**Computed mean nearest-neighbour distance and formation energy of crystals that contain hafnium**

Here we have 10 crystals that contain hafnium, and the table gives their mean nearest-neighbour distance and formation energy as we calculate them with MACE-MPA-0 in MACE 0.3.16.

| crystal | mean nearest-neighbour distance (Å) | formation energy (eV/atom) |
|---|---|---|
| Hf2Ta (cubic Laves) | 2.9497 | 0.52 |
| HfFeCu6Sb4 (I4mm) | 2.6681 | 0.06 |
| Zr4Hf3Si (Pmm2) | 2.9323 | −0.10 |
| HfCrCN (P4/mmm) | 2.1664 | −0.81 |
| Hf2SeN (Pmm2) | 2.4405 | −1.08 |
| ZrHf2Nb3N6 (P3m1) | 2.2262 | −1.40 |
| Hf5TiN6 (P4/mmm) | 2.2154 | −1.80 |
| SrCaHf4Sn2O12 (I4/mmm) | 2.1926 | −3.06 |
| ZrHf2SiO8 (I-42m) | 1.8946 | −3.44 |
| Ba2SrHf3O9 (Cmmm) | 2.2584 | −3.52 |

Hf2Ta has the largest mean nearest-neighbour distance in the table, 2.9497 Å, and ZrHf2SiO8 has the smallest, 1.8946 Å. If we compare any two crystals, the one with the higher formation energy most often has the larger mean nearest-neighbour distance as well. Compare HfCrCN with Ba2SrHf3O9. With −0.81 eV/atom against −3.52 eV/atom, HfCrCN has the higher formation energy, yet its mean nearest-neighbour distance of 2.1664 Å comes out smaller than the 2.2584 Å we find for Ba2SrHf3O9. These calculations do not tell us whether all of these crystals can be made, and some of them exist only on paper.